## A computational survey of density and volume per atom in crystals of space group Pmmm

For 9 crystals of space group Pmmm, the density and volume per atom given below were computed with VASP at the PBEsol level. Values of the mean atomic mass follow from the formula of each crystal and are not calculation results.

```
crystal   density (g/cm³)  volume per atom (Å³)  mean atomic mass (u)
MnCoCuPt             12.5                12.336                    93
Ta2ZnSi              12.3                15.331                   114
ScTaGa2               9.0                16.805                    91
AlCo2Rh               8.7                11.848                    62
YTaB4                 8.5                10.156                    52
ZrNb3C4               7.6                11.387                    52
ZrNbSiGe              7.0                17.001                    71
CoPd3Si8              5.6                14.858                    50
V3RuO8                5.4                 9.724                    32
```

The density ranges from 5.4 g/cm³ for V3RuO8 to 12.5 g/cm³ for MnCoCuPt. Crystals with a higher density tend to have a higher mean atomic mass. One departure from the trend concerns YTaB4 and ZrNbSiGe: the density of YTaB4 is higher (8.5 g/cm³ versus 7.0 g/cm³), yet its mean atomic mass (52 u) is lower than that of ZrNbSiGe (71 u). The atoms of ZrNbSiGe are heavier on average than those of YTaB4, yet ZrNbSiGe is less dense. The explanation lies in the space they occupy, since the volume per atom of 17.001 Å³ for ZrNbSiGe exceeds the 10.156 Å³ of YTaB4.